Here are calculated defect formation energy and maximum shift of a host atom for 11 hydrogen interstitials. The calculations were done with SevenNet-l3i5 in SevenNet.

```
crystal,crystal structure,defect,defect formation energy (eV),max. shift of a host atom (Å)
Li,hcp,"H interstitial, cell of 49 atoms",-0.7,0.1
HfSiC2,P6_3mc,"H interstitial, +0.8% biaxial strain in the (0001) plane, cell of 33 atoms",-0.6,0.9
PdTe2,CdI2 type,"H interstitial, cell of 28 atoms",0.7,0.4
GaP,zinc blende,"H interstitial, cell of 33 atoms",0.7,0.4
SiGe,Pm,"H interstitial, cell of 33 atoms",0.8,0.4
Ga2AsP,P-4m2,"H interstitial, cell of 33 atoms",0.8,0.5
Si3Ge2,R-3m,"H interstitial, cell of 31 atoms",0.9,0.4
MnB2,P6/mmm,"H interstitial, cell of 25 atoms",0.9,0.5
ZrHfCrN3,P3m1,"H interstitial, cell of 25 atoms",1.3,0.3
NaGaO2,R-3m,"H interstitial, cell of 29 atoms",1.6,0.3
ZrHf3O8,Pmm2,"H interstitial, cell of 25 atoms",2.0,0.6
```

Of all entries, the H interstitial in ZrHf3O8 has the highest defect formation energy, at 2.0 eV, and the H interstitial in Li has the lowest, at −0.7 eV. Maximum shift of a host atom does not follow defect formation energy in any obvious way in these data.